Calculated lattice parameter a, lattice parameter b and minimum optical phonon frequency for crystals of space group Immm that contain platinum

Using the unnamed code with r2SCAN, we computed the lattice parameter a, lattice parameter b and minimum optical phonon frequency of 6 crystals of space group Immm that contain platinum. The table gives the values.

| crystal | a (Å) | b (Å) | min. optical phonon at Γ (cm⁻¹) |
|---|---|---|---|
| Na2PtO2 | 3.1380 | 4.571 | 138.50 |
| Au2Pt | 2.8653 | 4.063 | 78.83 |
| Pt2W | 2.7708 | 3.957 | 109.66 |
| VPt2 | 2.7220 | 3.792 | 107.47 |
| PtRh2 | 2.7213 | 3.844 | 125.88 |
| PtRu2 | 2.7078 | 3.796 | 125.19 |

On the whole, the lattice parameter a tended to be larger where the lattice parameter b was larger. An exception to this was found in PtRh2 compared with VPt2: 3.844 Å against 3.792 Å for the lattice parameter b, which is larger for PtRh2, but 2.7213 Å against 2.7220 Å for the lattice parameter a, which is smaller for PtRh2.